The following 9 crystals of space group Imm2 are shown with minimum direct gaps. The calculations used MGGAC and were run in VASP. The structures were not relaxed with the method used here. They were relaxed with r2SCAN first. Unlike the other values, the mean atomic mass follows directly from the formula.

<table>
<tr><th>crystal</th><th>minimum direct gap (eV)</th><th>mean atomic mass (u)</th></tr>
<tr><td>Al3AsP2</td><td>2.39</td><td>36.3</td></tr>
<tr><td>Al2Ga2InN5</td><td>2.17</td><td>37.8</td></tr>
<tr><td>Al2Ga2InP5</td><td>2.19</td><td>46.3</td></tr>
<tr><td>Al5As4P</td><td>2.28</td><td>46.6</td></tr>
<tr><td>Ga3AsP2</td><td>2.46</td><td>57.7</td></tr>
<tr><td>Ga5As4P</td><td>2.19</td><td>67.9</td></tr>
<tr><td>Al2Ga2InAs5</td><td>2.06</td><td>68.3</td></tr>
<tr><td>In3AsP2</td><td>1.47</td><td>80.2</td></tr>
<tr><td>In5As4P</td><td>1.12</td><td>90.5</td></tr>
</table>

Most pairs of crystals follow one pattern. The one with the higher mean atomic mass has the smaller minimum direct gap. One exception is Ga3AsP2 against Al2Ga2InN5. Ga3AsP2 has the higher mean atomic mass (57.7 u against 37.8 u), but its minimum direct gap is larger: 2.46 eV against 2.17 eV. Along Al5As4P 2.28 eV, Ga5As4P 2.19 eV, In5As4P 1.12 eV, one element is replaced by the next one down its group. The minimum direct gap goes down each time.